The net spin moment per atom and density of states near the Fermi level of 11 crystals of four elements were computed with FLEUR, using PBEsol, and are shown in the following table. The mean atomic mass in the table is not a result of the calculations. It follows directly from the formula.

| crystal | structure | mean atomic mass (u) | net moment per atom (μB) | DOS within 0.2 eV of the Fermi level (states/eV per atom) |
|---|---|---|---|---|
| LaCoCuSi2 | I-4m2 | 63.51 | 0.128 | 0.70 |
| Al4CoNiRh2 | P4/mmm | 53.92 | 0.016 | 0.52 |
| MnFe6PdPt2 | P4mm | 88.66 | 1.651 | 0.89 |
| MnFe5Co2Ni2 | P4/mmm | 56.94 | 1.873 | 1.22 |
| TaCo6SiGe | P-6 | 70.58 | 0.316 | 1.11 |
| Fe6CoNi2Pd | P4mm | 61.78 | 1.889 | 0.93 |
| MnCoNiPd | Pmm2 | 69.75 | 1.531 | 0.85 |
| Fe2CoNi2Pt3 | Pmm2 | 109.16 | 1.279 | 0.70 |
| Hf3Co3Si2Ge | P-6 | 93.45 | 0.000 | 0.67 |
| Co3Pd2PtSi3 | Amm2 | 74.33 | 0.175 | 0.88 |
| LaFeAsO | P4/nmm | 71.42 | 0.000 | 0.48 |

If we separate the 3 crystals that contain manganese from the rest, their mean net spin moment per atom is 1.685 μB, against 0.475 μB for the rest. In most cases, the crystals with a larger net spin moment per atom are also those with a higher density of states near the Fermi level. One exception is MnFe6PdPt2. Its net spin moment per atom is larger than that of TaCo6SiGe (1.651 μB against 0.316 μB), and still its density of states near the Fermi level, at 0.89 states/eV per atom, is lower than that of TaCo6SiGe, at 1.11 states/eV per atom.